The table below lists ionisation energy, surface energy and electron affinity for 6 films with (110) faces, all calculated with r2SCAN in VASP.

```json
[
  {"crystal": "VCoSi(110)", "crystal structure": "half-Heusler", "film": "11.4 Å", "ionisation energy (eV)": 4.5, "surface energy (J/m²)": 2.95, "electron affinity (eV)": 4.4},
  {"crystal": "MgO(110)", "crystal structure": "rock salt", "film": "8.8 Å", "ionisation energy (eV)": 4.8, "surface energy (J/m²)": 2.51, "electron affinity (eV)": 2.2},
  {"crystal": "TiCoBi(110)", "crystal structure": "half-Heusler", "film": "10.5 Å", "ionisation energy (eV)": 4.3, "surface energy (J/m²)": 1.55, "electron affinity (eV)": 3.9},
  {"crystal": "TaAlO4(110)", "crystal structure": "I4_1md", "film": "9.2 Å", "ionisation energy (eV)": 8.3, "surface energy (J/m²)": 1.32, "electron affinity (eV)": 4.7},
  {"crystal": "SiGeO4(110)", "crystal structure": "I4_1md", "film": "8.6 Å", "ionisation energy (eV)": 8.9, "surface energy (J/m²)": 1.22, "electron affinity (eV)": 5.1},
  {"crystal": "ZnSe(110)", "crystal structure": "zinc blende", "film": "8.0 Å", "ionisation energy (eV)": 6.0, "surface energy (J/m²)": 0.42, "electron affinity (eV)": 3.6}
]
```

SiGeO4(110) comes out on top for ionisation energy with 8.9 eV, while TiCoBi(110) sits at the bottom with 4.3 eV. Sorting by ionisation energy mostly sorts by surface energy in reverse: crystals with a higher ionisation energy generally show a lower surface energy.

VCoSi(110) goes against this: its ionisation energy is higher than that of TiCoBi(110) (4.5 eV against 4.3 eV), yet its surface energy is higher (2.95 J/m² against 1.55 J/m²). If we split the table, the 3 crystals that contain oxygen come to 7.3 eV on average for ionisation energy, and the remaining ones to 4.9 eV.